The volume per atom, density and formation energy of 7 crystals that contain tungsten have been calculated with SevenNet-l3i5, using SevenNet 0.13.0. The results are collected in the following table.

| crystal | structure | volume per atom (Å³) | density (g/cm³) | formation energy (eV/atom) |
|---|---|---|---|---|
| WN | P6_3mc | 10.254 | 16.019 | −0.2645 |
| Ta2WC3 | C2/m | 11.030 | 14.597 | −0.3659 |
| WMo3 | Immm | 16.014 | 12.227 | −0.0348 |
| W2As3 | C2/m | 17.815 | 11.044 | −0.1115 |
| Zr2V2ReW | C2/m | 17.405 | 10.405 | −0.2355 |
| Nb2WCN2 | Cm | 11.076 | 10.237 | −0.5861 |
| Al2W | antifluorite | 18.807 | 6.999 | 0.7942 |

The volume per atom ranges from 10.254 Å³ for WN to 18.807 Å³ for Al2W. Where the volume per atom is larger, the formation energy is mostly higher too. One exception is given by Nb2WCN2, whose volume per atom (11.076 Å³) is larger than that of WN (10.254 Å³) while its formation energy (−0.5861 eV/atom) is lower than that of WN (−0.2645 eV/atom).